This memo covers 7 crystals that contain manganese. Their net spin moment per atom, degree of spin polarisation near the Fermi level and density of states near the Fermi level come from LDA calculations run in VASP 6.6.1 and are given in the table that follows. Keep in mind that the geometries come from an earlier relaxation with PBEsol. The mean atomic mass in the table is not a calculated result. It follows directly from the formula.

| crystal | structure | net moment per atom (μB) | mean atomic mass (u) | degree of spin polarisation (%) | DOS within 0.2 eV of the Fermi level (states/eV per atom) |
|---|---|---|---|---|---|
| HfMnSi2 | Pmn2_1 | 0.233 | 72.40 | 43 | 0.45 |
| Mn3In2Re3C2 | P4mm | 0.513 | 97.71 | 8 | 0.97 |
| MnAl2Fe | P4/mmm | 0.587 | 41.19 | 50 | 0.86 |
| MnCu2SnS4 | I-42m | 0.588 | 53.62 | 28 | 0.21 |
| Mn6In2CN | P4/mmm | 0.698 | 58.53 | 30 | 0.87 |
| Mn2IrGe | F-43m | 0.750 | 93.68 | 92 | 0.76 |
| Mn2FeSn | Ama2 | 1.233 | 71.11 | 29 | 0.85 |

The degree of spin polarisation near the Fermi level and the density of states near the Fermi level of these crystals do not follow each other in any clear way. Of the crystals listed, Mn3In2Re3C2 has the highest density of states near the Fermi level (0.97 states/eV per atom) and MnCu2SnS4 has the lowest density of states near the Fermi level (0.21 states/eV per atom).